Surface energy and density of states near the Fermi level for a set of films with (11-20) faces

Each row of the table below is one of 13 films with (11-20) faces. The columns give the surface energy and density of states near the Fermi level, which we calculated with PBE in VASP.

```json
[
  {"crystal": "TiTaC2(11-20)", "crystal structure": "R-3m", "film": "7.8 Å", "surface energy (J/m²)": 3.5, "DOS within 0.2 eV of the Fermi level (states/eV per atom)": 0.366},
  {"crystal": "Ti4C3N(11-20)", "crystal structure": "R-3m", "film": "7.6 Å", "surface energy (J/m²)": 3.4, "DOS within 0.2 eV of the Fermi level (states/eV per atom)": 0.330},
  {"crystal": "HfVWC3(11-20)", "crystal structure": "P3m1", "film": "6.3 Å", "surface energy (J/m²)": 2.8, "DOS within 0.2 eV of the Fermi level (states/eV per atom)": 0.571},
  {"crystal": "VWN2(11-20)", "crystal structure": "P-6m2", "film": "5.7 Å", "surface energy (J/m²)": 2.5, "DOS within 0.2 eV of the Fermi level (states/eV per atom)": 0.681},
  {"crystal": "TaW2MoN4(11-20)", "crystal structure": "P3m1", "film": "7.2 Å", "surface energy (J/m²)": 2.4, "DOS within 0.2 eV of the Fermi level (states/eV per atom)": 0.600},
  {"crystal": "AgW2(11-20)", "crystal structure": "CdI2 type", "film": "9.3 Å", "surface energy (J/m²)": 2.2, "DOS within 0.2 eV of the Fermi level (states/eV per atom)": 0.899},
  {"crystal": "TiNiSi4(11-20)", "crystal structure": "R-3m", "film": "7.3 Å", "surface energy (J/m²)": 1.4, "DOS within 0.2 eV of the Fermi level (states/eV per atom)": 0.488},
  {"crystal": "AlCu(11-20)", "crystal structure": "R-3m", "film": "4.2 Å", "surface energy (J/m²)": 1.2, "DOS within 0.2 eV of the Fermi level (states/eV per atom)": 0.601},
  {"crystal": "Al4SiC2(11-20)", "crystal structure": "R-3m", "film": "8.9 Å", "surface energy (J/m²)": 1.1, "DOS within 0.2 eV of the Fermi level (states/eV per atom)": 0.073},
  {"crystal": "Lu(11-20)", "crystal structure": "hcp", "film": "7.0 Å", "surface energy (J/m²)": 1.1, "DOS within 0.2 eV of the Fermi level (states/eV per atom)": 1.801},
  {"crystal": "InNi4Sb(11-20)", "crystal structure": "P-6m2", "film": "4.3 Å", "surface energy (J/m²)": 1.0, "DOS within 0.2 eV of the Fermi level (states/eV per atom)": 1.152},
  {"crystal": "ZrMoN2(11-20)", "crystal structure": "P-6m2", "film": "5.5 Å", "surface energy (J/m²)": 0.9, "DOS within 0.2 eV of the Fermi level (states/eV per atom)": 0.270},
  {"crystal": "Si5Pb3(11-20)", "crystal structure": "R3m", "film": "10.7 Å", "surface energy (J/m²)": 0.6, "DOS within 0.2 eV of the Fermi level (states/eV per atom)": 0.311}
]
```

Sorting the crystals by surface energy did not put the density of states near the Fermi level in any clear order.